Calculated mean nearest-neighbour distance and surface energy across films with (111) faces

We calculated the mean nearest-neighbour distance and surface energy of 9 films with (111) faces. The method was SevenNet-0, and the program was SevenNet 0.13.0. The results fill the table below.

```
crystal     crystal structure    film  mean nearest-neighbour distance (Å)  surface energy (J/m²)
LaPd3(111)         Cu3Au type   7.3 Å                                 2.90                   0.94
Ir(111)                   fcc  15.5 Å                                 2.69                   2.04
VZn3(111)          Cu3Au type   8.7 Å                                 2.66                   1.13
Al3Cu(111)         Cu3Au type   4.5 Å                                 2.60                   0.67
Ru(111)                   fcc   6.5 Å                                 2.58                   2.65
Cu(111)                   fcc   4.2 Å                                 2.55                   1.29
Co3Pt(111)         Cu3Au type   4.2 Å                                 2.44                   1.48
NiSi2(111)           fluorite  15.7 Å                                 2.33                   0.77
Cu2O(111)               Pn-3m   5.0 Å                                 1.85                   0.73
```

The surface energy and the mean nearest-neighbour distance vary here without a clear connection. The surface energy ranges from 0.67 J/m² for Al3Cu(111) up to 2.65 J/m² for Ru(111). The 3 crystals that contain copper have a mean surface energy of 0.90 J/m². The others average 1.50 J/m².